**Maximum gap near the Fermi level, change in volume per atom and substitution energy of fluorine-doped crystals that contain oxygen**

This table holds calculated maximum gap near the Fermi level, change in volume per atom and substitution energy for 10 fluorine-doped crystals that contain oxygen. The method is r2SCAN, and the program is the unnamed code.

```
crystal,crystal structure,defect,max. gap near the Fermi level (eV),change in volume (%),substitution energy (eV)
SiO2,P6_322,"F-doped, cell of 36 atoms",5.40,1.78,4.314
La2O3,P-3m1,"F-doped, cell of 30 atoms",4.25,0.40,0.929
Sr2TaGaO6,I4/m,"F-doped, cell of 30 atoms",4.05,1.01,1.421
Zr2HfTiO8,P2,"F-doped, cell of 48 atoms",3.34,0.76,0.363
Na4SeSO8,F222,"F-doped, cell of 28 atoms",3.15,2.04,-0.350
TaNbO5,Pm,"F-doped, cell of 28 atoms",2.36,0.44,-0.634
Zn2BiSbO6,R-3,"F-doped, cell of 30 atoms",1.74,2.26,0.259
MgSb2O6,P4_2/mnm,"F-doped, cell of 36 atoms",1.73,2.21,0.352
ZnO,wurtzite,"F-doped, cell of 36 atoms",1.14,1.70,0.210
MnHO2,P2_1/c,"F-doped, cell of 32 atoms",0.68,1.78,-0.329
```

Crystals with a higher substitution energy mostly have a larger maximum gap near the Fermi level too. F-doped Na4SeSO8 and F-doped MgSb2O6 are one counterexample. The substitution energy of F-doped MgSb2O6 (0.352 eV) is higher than that of F-doped Na4SeSO8 (-0.350 eV), but the maximum gap near the Fermi level of F-doped MgSb2O6 (1.73 eV) is smaller than that of F-doped Na4SeSO8 (3.15 eV).

Neutral defects only, with atoms exchanged with the pure elements.